**Computed distance to the site's neighbours, change in volume per atom and maximum gap near the Fermi level for carbon-doped crystals**

The following table holds 10 carbon-doped crystals together with their distance to the site's neighbours, change in volume per atom and maximum gap near the Fermi level, all calculated by me with r2SCAN in VASP.

| crystal | crystal structure | defect | mean distance to neighbours (Å) | change in volume (%) | max. gap near the Fermi level (eV) |
|---|---|---|---|---|---|
| SiO2 | P4_12_12 | C-doped, cell of 48 atoms | 1.394 | -6.03 | 6.3 |
| Si3Ge3N8 | Imm2 | C-doped, cell of 28 atoms | 1.940 | 1.09 | 1.7 |
| GaAs | wurtzite | C-doped, cell of 36 atoms | 2.041 | -3.32 | 0.8 |
| YScAl4N6 | Cm | C-doped, cell of 36 atoms | 2.030 | 0.92 | 1.4 |
| GaInN2 | P3m1 | C-doped, cell of 36 atoms | 2.063 | 0.47 | 0.5 |
| SrMg2N2 | P4mm | C-doped, cell of 40 atoms | 2.333 | 0.96 | 0.8 |
| AlBN2 | Pm | C-doped, cell of 32 atoms | 1.668 | 1.96 | 0.8 |
| Si5Ge3 | Pm | C-doped, cell of 32 atoms | 2.033 | -4.07 | 0.4 |
| Sc5AlN6 | C2/m | C-doped, cell of 24 atoms | 2.263 | 0.99 | 0.3 |
| HfSiO4 | I4_1/amd | C-doped, cell of 36 atoms | 1.770 | 1.32 | 1.9 |

The distance to the site's neighbours and the maximum gap near the Fermi level tend to move in opposite directions: where the distance to the site's neighbours is larger, the maximum gap near the Fermi level is mostly smaller. The tendency does not hold for C-doped SrMg2N2 and C-doped Si5Ge3: although the distance to the site's neighbours of C-doped SrMg2N2 (2.333 Å) is larger than that of C-doped Si5Ge3 (2.033 Å), the maximum gap near the Fermi level of C-doped SrMg2N2 (0.8 eV) is larger than that of C-doped Si5Ge3 (0.4 eV). The distance to the site's neighbours is largest for C-doped SrMg2N2, with 2.333 Å, and smallest for C-doped SiO2, with 1.394 Å.